### Computed mean nearest-neighbour distance, density and band gap for a set of crystals that contain selenium

Calculations with WC in SIESTA 5.4.2 provide the mean nearest-neighbour distance, density and band gap of 20 crystals that contain selenium, which are set out in the table below. The column of mean atomic masses stands apart from the rest, as these values follow from the formula rather than from the calculations.

| crystal | mean atomic mass (u) | mean nearest-neighbour distance (Å) | density (g/cm³) | band gap (eV) |
|---|---|---|---|---|
| NaSbSeO (R3m) | 60 | 2.57 | 5.10 | 1.34 |
| MgCd2Se2S (P3m1) | 73 | 2.73 | 5.84 | 0.27 |
| BaSe2 (C2/c) | 98 | 2.76 | 5.07 | 0.37 |
| Cd2HgTe2Se (P3m1) | 127 | 2.74 | 6.45 | 0.00 |
| Mg3CdSe2S2 (Pm) | 51 | 2.52 | 3.33 | 2.03 |
| HgCdSe2 (P-4m2) | 118 | 2.66 | 6.68 | 0.00 |
| Bi4Se3 (R-3m) | 153 | 2.98 | 8.40 | 0.00 |
| Hg5Se2S3 (R-3m) | 126 | 2.77 | 9.61 | 0.00 |
| Mg7Te5SeS (Cm) | 66 | 2.66 | 3.54 | 2.14 |
| Ge4TeSe2S (Pmm2) | 76 | 2.69 | 5.42 | 0.00 |
| Hg7Te5SeS (Cm) | 154 | 2.69 | 8.12 | 0.00 |
| Cr2CuSe4 (spinel) | 69 | 2.41 | 5.82 | 0.00 |
| Hg2TeSe (P3m1) | 152 | 2.72 | 7.84 | 0.00 |
| Zn3CdSe4 (Cm) | 78 | 2.48 | 5.34 | 1.06 |
| NaAuSe (P4/nmm) | 100 | 2.87 | 7.85 | 0.00 |
| Cd3TeSe2 (Immm) | 104 | 2.82 | 7.10 | 0.00 |
| K2Se (antifluorite) | 52 | 3.28 | 2.40 | 2.33 |
| GeSb2Se4 (I-4m2) | 90 | 2.81 | 5.77 | 0.00 |
| CdHg2Se3 (P3m1) | 125 | 2.67 | 7.05 | 0.00 |
| Sn2SeS (P4/mmm) | 87 | 2.95 | 5.63 | 0.00 |

Within this set, Hg5Se2S3 has the highest density, at 9.61 g/cm³, whereas K2Se has the lowest density, at 2.40 g/cm³. The mean atomic mass and the density broadly move together in this set, so that crystals with a higher mean atomic mass mostly show a higher density as well. The comparison between BaSe2 and Cr2CuSe4 does not fit this picture. The mean atomic mass of BaSe2 is 98 u, higher than the 69 u of Cr2CuSe4, but the density of BaSe2 is lower, at 5.07 g/cm³ compared with 5.82 g/cm³. Since density is the mean atomic mass divided by the volume per atom, the larger room taken by each atom in BaSe2, 32.23 Å³ against 19.71 Å³ for Cr2CuSe4, makes it the less dense of the two despite its heavier atoms. The comparison of Cd2HgTe2Se with NaAuSe gives a further exception. Here the higher mean atomic mass belongs to Cd2HgTe2Se (127 u, against 100 u for NaAuSe), while the density of Cd2HgTe2Se, at 6.45 g/cm³, is lower than the 7.85 g/cm³ found for NaAuSe. The atoms of Cd2HgTe2Se are heavier than those of NaAuSe, yet Cd2HgTe2Se is the less dense of the two. The explanation lies in the volume per atom, which amounts to 32.61 Å³ in Cd2HgTe2Se as against 21.07 Å³ in NaAuSe. A close match in mean atomic mass does not guarantee a similar density: Cd2HgTe2Se and Hg5Se2S3, with 127 u and 126 u, have a density of 6.45 g/cm³ and 9.61 g/cm³ respectively.